For 11 crystals of space group P3m1, the table gives the formation energy and Fermi velocity. These values come from calculations with PBE, carried out in VASP.

```
crystal   formation energy (eV/atom)  mean Fermi velocity (×10⁵ m/s)
AlInBiAs                       -0.05                             3.3
MgGeBiN                        -0.01                             4.8
VWCO                           -0.52                             1.8
VGaSiC                          0.54                             2.7
GaCuSeS                        -0.40                             2.4
Fe2NiCu                         0.08                             3.2
MnGeN2                          0.08                             2.5
Hf2AlCu                        -0.03                             3.3
LiGaTeO                        -0.80                             6.2
AlWAsC                          0.32                             6.4
PtTeSe                         -0.38                             4.8
```

Between the Fermi velocity and the formation energy there is no clear relation in this table. Of all the crystals listed, VGaSiC has the highest formation energy (0.54 eV/atom) and LiGaTeO the lowest (-0.80 eV/atom).